Each row of the table is one of 6 crystals of space group C222. The columns give density, volume per atom and lattice parameter c, calculated with HSE06 and the unnamed program.

```
crystal	density (g/cm³)	volume per atom (Å³)	c (Å)
TiSn3O8	5.65	13.02	5.536
Mg2CdHg2Te5	5.75	34.69	6.537
Ti2VSi4Ge2	5.36	13.93	6.515
V2Zn5Pt	8.72	14.85	5.791
Ti3SnO8	4.53	11.92	5.373
NbV2Si6	5.11	13.12	6.379
```

- For Mg2CdHg2Te5 the lattice parameter c is 6.537 Å, the largest value in the table. For Ti3SnO8 it is 5.373 Å, the smallest value.
- Compare any two crystals in the table. In most cases, the one with the larger volume per atom also has the larger lattice parameter c.
- An example against the trend is V2Zn5Pt compared with Ti2VSi4Ge2. With 14.85 Å³ against 13.93 Å³, V2Zn5Pt has the larger volume per atom. Its lattice parameter c, however, is smaller: 5.791 Å against 6.515 Å.